Crystals of the Cu3Au type that contain tin: calculated transverse speed of sound, mean nearest-neighbour distance and Poisson's ratio

The following table summarizes calculated transverse speed of sound, mean nearest-neighbour distance and Poisson's ratio for 9 crystals of the Cu3Au type that contain tin. The calculations employed PET-MAD-S 1.6 as implemented in UPET 0.3.1.

| crystal | transverse speed of sound (km/s) | mean nearest-neighbour distance (Å) | Poisson's ratio |
|---|---|---|---|
| Mg3Sn | 2.8 | 3.15 | 0.238 |
| LaSn3 | 1.7 | 3.37 | 0.312 |
| NaSn3 | 1.7 | 3.33 | 0.320 |
| Pd3Sn | 2.2 | 2.83 | 0.323 |
| Pt3Sn | 1.6 | 2.84 | 0.374 |
| ThSn3 | 1.5 | 3.33 | 0.376 |
| YSn3 | 1.2 | 3.32 | 0.416 |
| AuSn3 | 1.0 | 3.23 | 0.420 |
| AgSn3 | 1.0 | 3.26 | 0.426 |

Among the crystals considered, LaSn3 has the largest mean nearest-neighbour distance (3.37 Å), while Pd3Sn has the smallest (2.83 Å). No consistent trend connects the transverse speed of sound with the mean nearest-neighbour distance in the present data.